## Crystals of space group R-3m that contain aluminium: minimum optical phonon frequencies

Here we have calculated the minimum optical phonon frequencies for 8 crystals of space group R-3m that contain aluminium, using PBEsol as the method and GPAW as the program, and collected the results in a table. The mean atomic mass is listed only for comparison, since it can be found from the formula without any calculation.

| crystal | min. optical phonon at Γ (cm⁻¹) | mean atomic mass (u) |
|---|---|---|
| AlCu | 173 | 45.26 |
| Al2AsP | 142 | 39.96 |
| ZrAlC2 | 193 | 35.56 |
| Al4CuRu | 93 | 45.42 |
| MgAl | 152 | 25.64 |
| Al2SbP | 114 | 51.67 |
| LaAlH6 | -244 | 21.49 |
| Al2BiP | 86 | 73.48 |

It is worth checking whether the minimum optical phonon frequency and the mean atomic mass are related, but in this table there is no clear connection between them. Going down a group of the periodic table, the minimum optical phonon frequency drops steadily in the series Al2AsP 142 cm⁻¹, Al2SbP 114 cm⁻¹, Al2BiP 86 cm⁻¹. Before moving on, check the sign of every phonon frequency in the table. A negative entry is the usual way of writing an imaginary frequency, and such a frequency means the structure is not stable in this form.